Defect formation energy and gap between filled and empty levels in point defects in crystals that contain oxygen, computed values

The table lists defect formation energy and gap between filled and empty levels for 10 point defects in crystals that contain oxygen, all calculated at the PBEsol level with GPAW.

```
crystal	crystal structure	defect	defect formation energy (eV)	gap between filled and empty levels (eV)
CdO	wurtzite	Cu interstitial, cell of 37 atoms	1.054	0.00
ZnCr2O4	spinel	Zn vacancy, cell of 27 atoms	2.082	0.00
WO3	P2_1/c	W vacancy (site 1 of 2), cell of 31 atoms	2.995	0.47
Ca3SnO	Pm-3m	Sn vacancy, cell of 34 atoms	4.177	0.00
SiO2	P3_121	Cu interstitial, cell of 28 atoms	4.420	0.11
BaCaW2O8	I-4	O vacancy (site 1 of 2), cell of 23 atoms	5.487	1.42
BaSn2PbO6	Amm2	Sn vacancy, cell of 29 atoms	7.072	0.23
Al3InO6	R3	In vacancy, cell of 39 atoms	7.954	0.02
LaLuO3	P-3m1	Lu vacancy, cell of 29 atoms	12.346	0.00
ZrHfO4	C2/m	Zr vacancy, cell of 35 atoms	18.177	0.00
```

Within this set, the defect formation energy cannot be read off from the gap between filled and empty levels.

All defects here are neutral, and energies refer to atoms exchanged with the pure elements.